Collected here are 17 films that contain niobium together with their mean nearest-neighbour distance and surface energy, as calculated in UPET with PET-OMat-S.

| crystal | crystal structure | film | mean nearest-neighbour distance (Å) | surface energy (J/m²) |
|---|---|---|---|---|
| Hf2NbN3(001) | Immm | 4.7 Å | 2.18 | 2.36 |
| Nb2CoCuSn2(11-20) | P3m1 | 8.7 Å | 2.55 | 1.35 |
| NbFeSb(110) | half-Heusler | 4.2 Å | 2.37 | 1.65 |
| Nb2Cr2CN(110) | P4mm | 4.3 Å | 2.04 | 1.72 |
| NbS(10-10) | NiAs type | 11.3 Å | 2.48 | 0.76 |
| NbP(110) | I4_1md | 12.9 Å | 2.51 | 2.14 |
| TiNb2Mo3(110) | P4/mmm | 6.7 Å | 2.71 | 2.35 |
| Nb2Mo3(001) | C2/m | 13.7 Å | 2.67 | 2.70 |
| Nb2PC(11-20) | P6_3/mmc | 6.5 Å | 2.25 | 2.16 |
| LiNbO3(0001) | R-3 | 18.9 Å | 1.95 | 0.23 |
| TaNbN2(11-20) | P-6m2 | 5.8 Å | 2.11 | 2.61 |
| NbCrAlC(11-20) | P-6m2 | 4.5 Å | 2.17 | 2.36 |
| NbW3C4(100) | Imm2 | 7.4 Å | 2.12 | 3.34 |
| TiNb3C2N2(11-20) | P-6m2 | 4.6 Å | 2.02 | 2.59 |
| TaNb3As2P2(010) | Cm | 5.1 Å | 2.47 | 2.35 |
| Nb3CN2(010) | Immm | 8.9 Å | 2.14 | 1.08 |
| NbMn2Al(110) | Heusler | 8.5 Å | 2.57 | 2.08 |

Knowing the surface energy of one of these crystals tells us little about its mean nearest-neighbour distance.